**Density of states near the Fermi level, change in volume per atom and distance to the site's neighbours for point defects in crystals that contain aluminium**

The table below lists the density of states near the Fermi level, change in volume per atom and distance to the site's neighbours of 13 point defects in crystals that contain aluminium, calculated with r2SCAN+rVV10 in the unnamed code.

```json
[
  {"crystal": "AlBP2", "crystal structure": "C2/m", "defect": "S-doped, cell of 48 atoms", "DOS within 0.4 eV of the Fermi level (states/eV per atom)": 0.1, "change in volume (%)": 0.29, "mean distance to neighbours (Å)": 2.28},
  {"crystal": "Al", "crystal structure": "hcp", "defect": "3.12% In", "DOS within 0.4 eV of the Fermi level (states/eV per atom)": 0.4, "change in volume (%)": 2.09, "mean distance to neighbours (Å)": 2.91},
  {"crystal": "MnAl12", "crystal structure": "Im-3", "defect": "Zn-doped, cell of 26 atoms", "DOS within 0.4 eV of the Fermi level (states/eV per atom)": 0.3, "change in volume (%)": -0.41, "mean distance to neighbours (Å)": 2.75},
  {"crystal": "Al5Mo", "crystal structure": "R-3c", "defect": "Ni-doped, cell of 48 atoms", "DOS within 0.4 eV of the Fermi level (states/eV per atom)": 0.2, "change in volume (%)": -0.61, "mean distance to neighbours (Å)": 2.72},
  {"crystal": "BaAl4", "crystal structure": "I4/mmm", "defect": "3.12% Si", "DOS within 0.4 eV of the Fermi level (states/eV per atom)": 0.3, "change in volume (%)": -0.36, "mean distance to neighbours (Å)": 2.65},
  {"crystal": "AlPd", "crystal structure": "CsCl type", "defect": "Pt-doped, cell of 32 atoms", "DOS within 0.4 eV of the Fermi level (states/eV per atom)": 0.3, "change in volume (%)": 0.07, "mean distance to neighbours (Å)": 2.64},
  {"crystal": "AlCo2Si2", "crystal structure": "P-3m1", "defect": "Ge-doped, cell of 45 atoms", "DOS within 0.4 eV of the Fermi level (states/eV per atom)": 0.3, "change in volume (%)": 0.50, "mean distance to neighbours (Å)": 2.58},
  {"crystal": "Al7Cu", "crystal structure": "P2/m", "defect": "Ga-doped, cell of 32 atoms", "DOS within 0.4 eV of the Fermi level (states/eV per atom)": 0.4, "change in volume (%)": 0.10, "mean distance to neighbours (Å)": 2.82},
  {"crystal": "Al2Pt", "crystal structure": "antifluorite", "defect": "Ga-doped, cell of 48 atoms", "DOS within 0.4 eV of the Fermi level (states/eV per atom)": 0.4, "change in volume (%)": 0.33, "mean distance to neighbours (Å)": 2.62},
  {"crystal": "AlPt3", "crystal structure": "I4/mcm", "defect": "Au-doped, cell of 32 atoms", "DOS within 0.4 eV of the Fermi level (states/eV per atom)": 0.5, "change in volume (%)": 0.51, "mean distance to neighbours (Å)": 2.78},
  {"crystal": "Al3Ni", "crystal structure": "Cmmm", "defect": "12.5% Pd", "DOS within 0.4 eV of the Fermi level (states/eV per atom)": 0.4, "change in volume (%)": 1.05, "mean distance to neighbours (Å)": 2.75},
  {"crystal": "TiAl", "crystal structure": "P4/mmm", "defect": "Ge-doped, cell of 32 atoms", "DOS within 0.4 eV of the Fermi level (states/eV per atom)": 0.8, "change in volume (%)": -0.44, "mean distance to neighbours (Å)": 2.81},
  {"crystal": "CaAl2", "crystal structure": "cubic Laves", "defect": "Pb-doped, cell of 48 atoms", "DOS within 0.4 eV of the Fermi level (states/eV per atom)": 0.4, "change in volume (%)": 1.12, "mean distance to neighbours (Å)": 2.95}
]
```

Of all entries, Pb-doped CaAl2 has the largest distance to the site's neighbours (2.95 Å) and S-doped AlBP2 the smallest (2.28 Å). There is a tendency for the distance to the site's neighbours to be larger where the density of states near the Fermi level is higher. Compared with Zn-doped MnAl12, Ga-doped Al2Pt has the higher density of states near the Fermi level (0.4 states/eV per atom against 0.3 states/eV per atom), but its distance to the site's neighbours, 2.62 Å, is smaller than the 2.75 Å of Zn-doped MnAl12.